Results for crystals of space group P4_2/nmc: volume per atom and density

For 9 crystals of space group P4_2/nmc, the table shows volume per atom and density. These are results of PBE+D3(BJ) calculations run in Quantum ESPRESSO 7.5. The mean atomic mass comes from the formula, not from the calculations.

| crystal | mean atomic mass (u) | volume per atom (Å³) | density (g/cm³) |
|---|---|---|---|
| HgI2 | 151.46 | 40.030 | 6.283 |
| GeTe2 | 109.28 | 30.789 | 5.894 |
| PbS2 | 90.44 | 25.782 | 5.825 |
| GeSe2 | 76.86 | 24.922 | 5.121 |
| SnS2 | 60.94 | 25.392 | 3.985 |
| GeS2 | 45.58 | 21.940 | 3.450 |
| ZnCl2 | 45.43 | 23.957 | 3.149 |
| GeO2 | 34.88 | 11.645 | 4.973 |
| SiS2 | 30.74 | 20.507 | 2.489 |

The tendency is for the mean atomic mass to be higher in crystals whose volume per atom is larger. One exception: SnS2 has a larger volume per atom than GeSe2, 25.392 Å³ against 24.922 Å³, but a lower mean atomic mass, 60.94 u against 76.86 u. The smallest volume per atom is that of GeO2, 11.645 Å³. The largest is that of HgI2, 40.030 Å³.